Band gap, density and volume per atom computed for a set of crystals of space group P3m1 that contain selenium

We calculated band gap, density and volume per atom for 10 crystals of space group P3m1 that contain selenium. All values come from LDA calculations carried out in VASP.

| crystal | band gap (eV) | density (g/cm³) | volume per atom (Å³) |
|---|---|---|---|
| Pt2TeSe2S | 0.00 | 9.754 | 20.08 |
| Hg8Te4SeS3 | 0.00 | 8.043 | 29.55 |
| InAuSeS | 0.00 | 7.073 | 24.82 |
| ZrWSeS3 | 0.00 | 6.377 | 19.54 |
| Zn5CdSe6 | 0.84 | 5.595 | 22.58 |
| Ga2TeSe | 0.25 | 5.526 | 25.99 |
| In2SeS | 0.42 | 5.361 | 26.38 |
| Ga2SeS | 1.11 | 4.734 | 21.96 |
| Li4Fe4TeSe3S4 | 0.00 | 4.410 | 17.51 |
| Al2SeS | 1.17 | 3.055 | 22.42 |

There is a general tendency for a larger band gap to go with a lower density. A departure from this pattern is seen for Zn5CdSe6 and Li4Fe4TeSe3S4. Their band gaps are 0.84 eV and 0.00 eV, so Zn5CdSe6 has the larger band gap, but the densities are 5.595 g/cm³ and 4.410 g/cm³, so the density of Zn5CdSe6 is higher. The volumes obtained with LDA are usually a little smaller than measured values, so the resulting densities are a little too high.